# Calculated Poisson's ratio, transverse speed of sound, elastic constant C13 and elastic constant C33 of crystals of space group P4/mmm

For 12 crystals of space group P4/mmm, the Poisson's ratio, transverse speed of sound, elastic constant C13 and elastic constant C33 were calculated with MEAM in LAMMPS, and the results are collected in the following table.

```
crystal    Poisson's ratio  transverse speed of sound (km/s)  C13 (GPa)  C33 (GPa)
Mn3Fe13               0.29                              3.24     132.97        230
Al5CoNi4              0.29                              3.62     149.79        209
FeCoNi6               0.29                              3.24     147.26        276
MnFe3Ni12             0.29                              3.21     138.14        274
MnFe2Ni9              0.30                              3.17     139.68        270
MnFe6Co               0.30                              3.20     151.27        234
FeCo2Ni               0.32                              3.23     187.09        293
MnFeCo6               0.33                              3.01     164.80        267
Fe8Co7Ni              0.34                              3.06     193.36        241
Fe3CoNi2              0.34                              2.82     150.04        276
Fe9Co5Ni2             0.35                              2.86     191.00        229
MnFeCo2               0.37                              2.62     174.86        241
```

No clear relation between the elastic constant C13 and the elastic constant C33 can be discerned in this table.